**Crystals of space group P-6m2: mean nearest-neighbour distance and density**

The table below covers 12 crystals of space group P-6m2. For each one it gives the mean nearest-neighbour distance and density as I computed them with PBEsol in VASP.

| crystal | mean nearest-neighbour distance (Å) | density (g/cm³) |
|---|---|---|
| Ni3Au3Sn2 | 2.685 | 13.30 |
| Mg2MoBrN2 | 2.206 | 5.06 |
| InCu9Sn2 | 2.554 | 8.63 |
| PtGe | 2.409 | 12.20 |
| Na6SiS | 2.913 | 1.64 |
| TiNb | 2.849 | 6.77 |
| Cu3SeO2 | 1.933 | 6.26 |
| CrMo2SiN4 | 2.034 | 7.67 |
| RbGa6Au4 | 2.731 | 10.18 |
| TaPt4Ge | 2.600 | 18.27 |
| MgCuO2 | 2.007 | 4.61 |
| TiCo6Si3Ge3 | 2.358 | 7.55 |

As far as I can tell, the density doesn't follow the mean nearest-neighbour distance here, in either direction.

Calculations of this kind don't tell you whether all of these crystals can actually be made, and some of them exist only on paper.